All entries in the table below, the Fermi velocity, Debye temperature and bulk modulus of 7 crystals of three elements, are results of calculations with PBE performed in VASP.

```
crystal  structure  mean Fermi velocity (×10⁵ m/s)  elastic Debye temperature (K)  bulk modulus (GPa)
WMoSb2       P-6m2                            4.99                            317              146.20
Ti2ZnPd       P4mm                            3.04                            366              131.52
AlNiCu2       P3m1                            4.98                            397              134.60
YInAg         I4mm                            4.09                            220               62.33
ZrCrN2      P4/mmm                            5.53                            706              226.28
LiHgO       P4/mmm                            8.71                            240               62.86
AgIrRu2       Pmmm                            3.27                            385              204.51
```

Crystals with a higher Debye temperature mostly show a higher bulk modulus too, even if a few do not follow this pattern. Compare Ti2ZnPd with WMoSb2. Although Ti2ZnPd has the higher Debye temperature (366 K versus 317 K), its bulk modulus of 131.52 GPa is lower than that of WMoSb2, which is 146.20 GPa. The Debye temperature spans a range from 220 K for YInAg to 706 K for ZrCrN2.